## Debye temperature and volume per atom for crystals of space group Fmmm

We start from a table of 16 crystals of space group Fmmm. For each one it gives the Debye temperature and volume per atom, as calculated with MACE-MPA-0 in MACE.

```
crystal	elastic Debye temperature (K)	volume per atom (Å³)
ZrSi4GeSn2O16	716	10.11
FeCo7Ni8	531	11.02
HfSiGe2Sn4O16	568	11.27
Ti4Si3Ge	402	14.90
Ta2Al9W	506	14.96
Cr2Pd3Pt3	344	15.08
Ga2Pd3Pt3	268	15.31
NbW2Mo2	392	16.27
Nb2W3	349	16.84
Nb2Re	338	16.96
HfTaSi	342	17.34
Ba2Hf2S3O3	354	19.80
HfGeO4	211	26.52
Cs2Pd2PtSe4	117	30.56
Cs3Rb3Br2O2	167	37.08
CsSnPbBr5	112	37.49
```

On the whole, the volume per atom decreases as the Debye temperature increases. Not every pair follows this. Although Ba2Hf2S3O3 has a higher Debye temperature than Ga2Pd3Pt3 (354 K against 268 K), its volume per atom is larger (19.80 Å³ against 15.31 Å³). The 3 crystals that contain caesium have a mean Debye temperature of 132 K. The others have a mean of 409 K.

These results do not settle whether each crystal can be made, and a few of them exist only on paper.